This table gives calculated values of the band gap and lattice parameter a for 12 crystals of space group Fm-3m. The calculations were carried out with revPBE in GPAW 26.7.0.

| crystal | band gap (eV) | a (Å) |
|---|---|---|
| TaNi3 | 0.00 | 5.891 |
| TaW3 | 0.00 | 6.440 |
| TaNb3 | 0.00 | 6.646 |
| BaSrTi2O6 | 1.78 | 8.029 |
| SrCaSn2O6 | 1.11 | 8.211 |
| LaPb2PO6 | 2.12 | 8.237 |
| Sr2TiPbO6 | 1.64 | 8.262 |
| Ba2LaPO6 | 4.28 | 8.349 |
| K2NaYF6 | 6.38 | 9.055 |
| Rb2KCrF6 | 2.45 | 9.113 |
| Rb2KGaF6 | 5.77 | 9.133 |
| Rb2KFeF6 | 1.80 | 9.186 |

In general, the band gap is larger where the lattice parameter a is larger, with some exceptions. A case that does not fit is that of Rb2KFeF6 and Ba2LaPO6. The lattice parameter a is 9.186 Å for Rb2KFeF6 and 8.349 Å for Ba2LaPO6, and the band gap is 1.80 eV and 4.28 eV, so the crystal with the larger lattice parameter a here has the smaller band gap. If the table is divided into the 3 crystals that contain tantalum and the others, the mean lattice parameter a of the two groups is 6.326 Å and 8.619 Å respectively.